I used GPAW 26.7.0 with local orbitals with PBE to calculate the minimum direct gap and effective electron mass of 12 crystals of four elements. The table collects the results. I had relaxed the crystal structures with PBEsol before these calculations. The mean atomic mass in the table is not a calculated result. It follows from the formula.

| crystal | minimum direct gap (eV) | mean atomic mass (u) | electron mass (mₑ) |
|---|---|---|---|
| GaCuSeS (Cc) | 0.5 | 61.08 | 0.09 |
| Mg3Zn2CdSe6 (P3m1) | 1.3 | 65.83 | 0.13 |
| MgAg2SnS4 (I-4) | 0.8 | 60.87 | 0.15 |
| LiInSn2O6 (Pmm2) | 1.0 | 45.52 | 0.22 |
| HfGe2SnO8 (I-4) | 2.4 | 47.54 | 0.30 |
| CaZnCd2F8 (Immm) | 3.8 | 40.19 | 0.49 |
| TaPb2BiO6 (Amm2) | 1.9 | 90.03 | 0.53 |
| LiAl4Cu3O8 (C2) | 1.4 | 27.09 | 0.60 |
| TaPb2SbO6 (Amm2) | 1.0 | 81.31 | 0.61 |
| Li2NbBiO6 (R3) | 1.7 | 41.18 | 0.63 |
| CaCdC2O6 (R-3) | 4.4 | 27.25 | 0.88 |
| CaMgC2O6 (R-3) | 5.5 | 18.44 | 1.77 |

No crystal here has an effective electron mass above that of CaMgC2O6 (1.77 mₑ) or below that of GaCuSeS (0.09 mₑ). The minimum direct gap tends to grow with the effective electron mass, with some exceptions.

One deviation concerns TaPb2SbO6 and HfGe2SnO8: with 0.61 mₑ against 0.30 mₑ, TaPb2SbO6 has the larger effective electron mass, yet its minimum direct gap, 1.0 eV, is smaller than the 2.4 eV of HfGe2SnO8. Separating out the 3 crystals that contain calcium gives a mean effective electron mass of 1.05 mₑ for them and 0.36 mₑ for the rest.